Volume per atom and net spin moment per atom across a set of crystals that contain copper

The table below lists the volume per atom and net spin moment per atom of 10 crystals that contain copper, all calculated with PBE+U in VASP.

| crystal | structure | volume per atom (Å³) | net moment per atom (μB) |
|---|---|---|---|
| MnCu2F6 | P2_1/c | 12.5 | 0.333 |
| GdCu5Ag | R-3m | 15.6 | 1.058 |
| GdCu9Sn4 | I4/mcm | 16.7 | 0.515 |
| Na2MnCuF6 | P4mm | 14.0 | 0.000 |
| EuZn3Cu2 | Pnma | 18.2 | 1.215 |
| Cr3NiCu4O8 | C2/m | 10.3 | 0.125 |
| MnCu2F8 | P2_1/c | 12.2 | 0.455 |
| Ti2CrCu6F18 | P-3m1 | 13.2 | 0.148 |
| Sr2CrCuF9 | P2_1 | 14.3 | 0.154 |
| Li2Gd2Fe5Cu3 | Pmmm | 15.1 | 0.348 |

Compare the net spin moment per atom with the volume per atom: where one is larger, the other is usually larger too. The tendency does not hold for MnCu2F8 and Na2MnCuF6. The net spin moment per atom of MnCu2F8 is larger, 0.455 μB against 0.000 μB, but its volume per atom, 12.2 Å³, is smaller than that of Na2MnCuF6, 14.0 Å³. The 3 crystals that contain chromium have a mean volume per atom of 12.6 Å³, the others one of 14.9 Å³. The volume per atom ranges from 10.3 Å³ for Cr3NiCu4O8 to 18.2 Å³ for EuZn3Cu2.